This table gives the density and minimum optical phonon frequency of 12 crystals of two elements. The values come from rVV10 calculations run in the unnamed code. The mean atomic mass follows directly from the formula of each crystal.

```
crystal    structure  mean atomic mass (u)  density (g/cm³)  min. optical phonon at Γ (cm⁻¹)
BiI             C2/m                167.94              6.8                            21.43
BiBr            C2/m                144.44              6.8                            24.06
PbSe          P4/nmm                143.09              8.0                            46.28
InTe             R3m                121.21              5.4                            31.77
TaS2        P6_3/mmc                 81.69              6.7                            18.08
As2Se3          C2/m                 77.35              5.1                            44.99
GeSe            Pnma                 75.80              5.0                            23.26
YCl            P-3m1                 62.18              3.7                            36.46
MgZn2    cubic Laves                 51.69              5.1                            58.08
GaP         P6_3/mmc                 50.35              3.3                          −128.72
SiS2          P2_1/c                 30.74              2.2                            80.10
Si7C9           Pmm2                 19.04              2.3                          −233.57
```

Among these crystals, the minimum optical phonon frequency is highest for SiS2 (80.10 cm⁻¹). It is lowest for Si7C9 (−233.57 cm⁻¹). The density and the minimum optical phonon frequency show no clear relation in this table.

In this table, a negative phonon frequency stands for an imaginary one. Such a mode indicates that the structure is unstable as given.